**The bulk modulus, Young's modulus and density of crystals that contain nitrogen**

The table below holds the bulk modulus, Young's modulus and density of 6 crystals that contain nitrogen, obtained from PET-OMAD-S calculations performed in UPET.

```
crystal,structure,bulk modulus (GPa),Young's modulus (GPa),density (g/cm³)
Ge2SnN4,P2_1/m,157,169,5.53
ZrHf3Ti2C3N3,P31m,228,341,9.88
NbIn3N4,Pm-3m,192,208,8.40
Al2AsN,P3m1,99,85,3.72
WMo2N3,Cm,355,516,11.74
AlN,rock salt,253,514,4.11
```

In most cases, the Young's modulus is higher where the density is higher. The trend does not hold for NbIn3N4 and AlN. Although the density of NbIn3N4 is higher (8.40 g/cm³ versus 4.11 g/cm³), its Young's modulus, 208 GPa, is lower than that of AlN, 514 GPa. Among these crystals, the density of WMo2N3 is highest, at 11.74 g/cm³. That of Al2AsN is lowest, at 3.72 g/cm³.